## Results for crystals of two elements: minimum direct gaps

Calculations with G0W0@PBE in ABINIT 10.8.3 yield the minimum direct gaps for 14 crystals of two elements. These values make up the table. The calculations start from structures relaxed with another method, PBEsol. The mean atomic mass in the table comes from the chemical formula, not from the calculations.

| crystal | structure | minimum direct gap (eV) | mean atomic mass (u) |
|---|---|---|---|
| InF3 | ReO3 type | 8.335 | 43.0 |
| KCl | CsCl type | 8.149 | 37.3 |
| CsBr | CsCl type | 6.771 | 106.4 |
| KI | rock salt | 6.052 | 83.0 |
| LiI | NiAs type | 6.036 | 66.9 |
| ZrO2 | P4_2/nmc | 5.609 | 41.1 |
| Li2O | Pn-3m | 4.990 | 10.0 |
| BeTe | zinc blende | 4.714 | 68.3 |
| K2O | antifluorite | 3.828 | 31.4 |
| WO3 | ReO3 type | 2.219 | 58.0 |
| Li3Bi | Fm-3m | 1.883 | 57.4 |
| K3Sb | Fm-3m | 1.588 | 59.8 |
| Ca2Si | antifluorite | 1.133 | 36.1 |
| HgTe | P3_121 | 0.893 | 164.1 |

Among these crystals, InF3 reaches the largest minimum direct gap. The crystal with the smallest minimum direct gap is HgTe. The minimum direct gap and the mean atomic mass show no clear relation in this table.